PBEsol calculations with VASP 6.6.1 were performed for 6 strontium-doped crystals, and the resulting gap between filled and empty levels and substitution energy are given in the table.

| crystal | crystal structure | defect | gap between filled and empty levels (eV) | substitution energy (eV) |
|---|---|---|---|---|
| BaMn2Sb2 | I4/mmm | Sr-doped, cell of 25 atoms | 0.045 | 0.335 |
| Sc2Si2O7 | C2/m | Sr-doped, cell of 33 atoms | 0.000 | 3.756 |
| CaMgC2N4 | C2/m | Sr-doped, cell of 32 atoms | 3.407 | 0.511 |
| Y4As2S3 | P-6m2 | Sr-doped, cell of 27 atoms | 0.000 | 1.038 |
| LaYAl2O6 | Imm2 | Sr-doped, cell of 40 atoms | 0.000 | 3.734 |
| CdS | rock salt | Sr-doped, cell of 32 atoms | 0.069 | -3.107 |

As a general tendency, crystals whose gap between filled and empty levels is larger have a lower substitution energy. One counterexample is found in Sr-doped CaMgC2N4, whose gap between filled and empty levels is larger than that of Sr-doped BaMn2Sb2 (3.407 eV against 0.045 eV) while its substitution energy is higher (0.511 eV against 0.335 eV).